Point defects in crystals that contain lithium: maximum atomic spin moment and maximum gap near the Fermi level

The maximum atomic spin moment and maximum gap near the Fermi level given here for 8 point defects in crystals that contain lithium are computed values. They come from revPBE calculations carried out with SIESTA 5.4.2. The crystal structures were relaxed beforehand with PBEsol.

| crystal | crystal structure | defect | max. spin moment of an atom (μB) | max. gap near the Fermi level (eV) |
|---|---|---|---|---|
| Li6MgF8 | Fm-3m | F vacancy (6-fold site), cell of 29 atoms | 0.13 | 5.546 |
| LiNbO3 | R-3 | Cu interstitial, cell of 41 atoms | 0.19 | 1.289 |
| LiTa2AgO6 | R3 | Ta vacancy (site 2 of 2), cell of 39 atoms | 0.32 | 1.948 |
| LiC | Immm | Ga-doped, cell of 32 atoms | 0.43 | 1.024 |
| BaLi2MgP2O8 | P-3 | Ge-doped, cell of 42 atoms | 0.46 | 5.513 |
| LiTaO3 | R3c | Ta-on-Li antisite, cell of 40 atoms | 0.71 | 2.666 |
| CsLiMoO4 | F-43m | Co-doped, cell of 28 atoms | 2.04 | 1.803 |
| CsLi2Cl3 | Cmcm | Mn-doped, cell of 24 atoms | 3.92 | 1.605 |

Of all crystals listed, the F vacancy in Li6MgF8 has the largest maximum gap near the Fermi level (5.546 eV). Ga-doped LiC has the smallest maximum gap near the Fermi level (1.024 eV). Within this set, the maximum gap near the Fermi level does not follow the maximum atomic spin moment in any evident way.